Below you'll find 10 crystals that contain aluminium with their mean nearest-neighbour distance and formation energy. These are calculated values. The method was PBEsol, run in the unnamed plane-wave code.

```json
[
  {"crystal": "Zr3Al", "structure": "Pm-3n", "mean nearest-neighbour distance (Å)": 2.820, "formation energy (eV/atom)": -0.263},
  {"crystal": "NbAlCoRh", "structure": "P4mm", "mean nearest-neighbour distance (Å)": 2.531, "formation energy (eV/atom)": -0.570},
  {"crystal": "Al7Cu", "structure": "Cmmm", "mean nearest-neighbour distance (Å)": 2.749, "formation energy (eV/atom)": -0.017},
  {"crystal": "NbAl5Ni4", "structure": "P4/mmm", "mean nearest-neighbour distance (Å)": 2.510, "formation energy (eV/atom)": -0.609},
  {"crystal": "AlInAsP", "structure": "Pmm2", "mean nearest-neighbour distance (Å)": 2.450, "formation energy (eV/atom)": -0.339},
  {"crystal": "Al4Pt", "structure": "Ccce", "mean nearest-neighbour distance (Å)": 2.537, "formation energy (eV/atom)": -0.367},
  {"crystal": "Al4Pt", "structure": "I4/mmm", "mean nearest-neighbour distance (Å)": 2.733, "formation energy (eV/atom)": -0.379},
  {"crystal": "Al5Ru", "structure": "Pmmm", "mean nearest-neighbour distance (Å)": 2.609, "formation energy (eV/atom)": -0.238},
  {"crystal": "YV2AlO8", "structure": "I-4", "mean nearest-neighbour distance (Å)": 1.796, "formation energy (eV/atom)": -2.696},
  {"crystal": "Al6Cu5Ir", "structure": "Pmmm", "mean nearest-neighbour distance (Å)": 2.553, "formation energy (eV/atom)": -0.326}
]
```

Crystals with a higher formation energy mostly have a larger mean nearest-neighbour distance as well. It is a tendency, not a strict rule. Compare AlInAsP with NbAlCoRh. AlInAsP has the higher formation energy of the two, -0.339 eV/atom against -0.570 eV/atom. Its mean nearest-neighbour distance is still smaller, 2.450 Å against 2.531 Å.